# Table of minimum optical phonon frequency, volume per atom and maximum zone-centre phonon frequency without LO shift for crystals of space group I-4m2

In this exercise we look at 14 crystals of space group I-4m2. Their minimum optical phonon frequency, volume per atom and maximum zone-centre phonon frequency without LO shift were calculated with PBE, using VASP, and are listed in the table.

| crystal | min. optical phonon at Γ (cm⁻¹) | volume per atom (Å³) | max. phonon at Γ, no LO shift (cm⁻¹) |
|---|---|---|---|
| TiSnSe4 | -73.0 | 28.8 | 302.75 |
| ZnPb2Se2S | -35.6 | 32.8 | 224.63 |
| In3Sb2P | 35.2 | 32.9 | 260.20 |
| AlIn2Sb3 | 38.3 | 34.3 | 294.53 |
| In2TlP3 | 46.9 | 27.1 | 300.82 |
| AlGa2SbAs2 | 57.1 | 25.7 | 343.52 |
| Al3SbAs2 | 71.1 | 25.7 | 357.82 |
| Ti3NiPt2Ge3 | 86.6 | 17.0 | 283.80 |
| Al3Ga2P5 | 87.4 | 20.9 | 458.38 |
| ZrSiO4 | 103.7 | 11.7 | 758.76 |
| YNbSi2O8 | 120.9 | 11.3 | 1023.02 |
| Al3P2N | 128.5 | 16.8 | 526.32 |
| ZrFePdSi2 | 131.0 | 14.8 | 506.47 |
| PdPtSi | 165.1 | 15.7 | 313.30 |

In most cases, a crystal with a higher minimum optical phonon frequency has a smaller volume per atom. Against this tendency, AlIn2Sb3 has a higher minimum optical phonon frequency than TiSnSe4 (38.3 cm⁻¹ against -73.0 cm⁻¹) and still a larger volume per atom (34.3 Å³ against 28.8 Å³). Splitting the table, the 4 crystals that contain silicon give a mean volume per atom of 13.4 Å³ and the remaining ones 26.2 Å³. The volume per atom ranges from 11.3 Å³ for YNbSi2O8 to 34.3 Å³ for AlIn2Sb3. A reminder for the table of phonon frequencies: imaginary frequencies are written as negative numbers, and their presence means the structure is unstable in this form.